# Band gaps of crystals that contain calcium

Quantum ESPRESSO calculations with PBE+U gave the band gaps of the 10 crystals that contain calcium in the table. The calculations use structures relaxed previously with PBE. The mean atomic mass is taken from the formula, not computed.

```
crystal,structure,mean atomic mass (u),band gap (eV)
CaTi2PbO6,Pmm2,44,2.65
CaMnO2,C2/m,32,2.63
Ca2ZrTiO6,Pmm2,32,3.34
BaCaTi4Pb2O12,Amm2,49,2.52
SrCaTi2O6,P4/mmm,32,2.17
Sr2CaHf2O7,I4mm,57,3.71
Ca2SiO4,I4/mmm,25,4.37
BaCaTi2O6,P4mm,37,2.04
Sr2CaTi2O7,I4mm,35,2.19
CaCu2O2,I4_1/amd,40,2.17
```

The table shows no clear relation between band gap and mean atomic mass. The band gap ranges from 2.04 eV for BaCaTi2O6 to 4.37 eV for Ca2SiO4. The 6 crystals that contain titanium have a mean band gap of 2.48 eV, the others one of 3.22 eV.